## Results for crystals of space group I4/mmm that contain germanium: lattice parameter a, density of states near the Fermi level and density

Below are lattice parameter a, density of states near the Fermi level and density of 10 crystals of space group I4/mmm that contain germanium, all computed with r2SCAN using VASP.

| crystal | a (Å) | DOS within 0.2 eV of the Fermi level (states/eV per atom) | density (g/cm³) |
|---|---|---|---|
| HgGe4S5 | 3.8074 | 0.1 | 5.25 |
| TaGe2 | 3.3823 | 0.3 | 11.18 |
| Y2GeO4 | 3.8988 | 0.3 | 5.65 |
| SrCd2Ge2 | 4.5455 | 0.4 | 6.34 |
| YRh2Ge2 | 4.1113 | 0.5 | 8.39 |
| GdRu2Ge2 | 4.2560 | 0.5 | 9.38 |
| PtGe2 | 3.6319 | 0.5 | 11.00 |
| Sc2Ge2B | 3.8687 | 0.5 | 4.24 |
| TiGe2 | 3.3622 | 0.8 | 6.65 |
| LaScGe | 4.3776 | 1.2 | 5.48 |

Values of density of states near the Fermi level run from 0.1 states/eV per atom (HgGe4S5) up to 1.2 states/eV per atom (LaScGe). Sorting by the lattice parameter a gives no clear trend in the density of states near the Fermi level. Although TaGe2 and TiGe2 nearly match in lattice parameter a (3.3823 Å against 3.3622 Å), their densities of states near the Fermi level are clearly apart, 0.3 states/eV per atom against 0.8 states/eV per atom.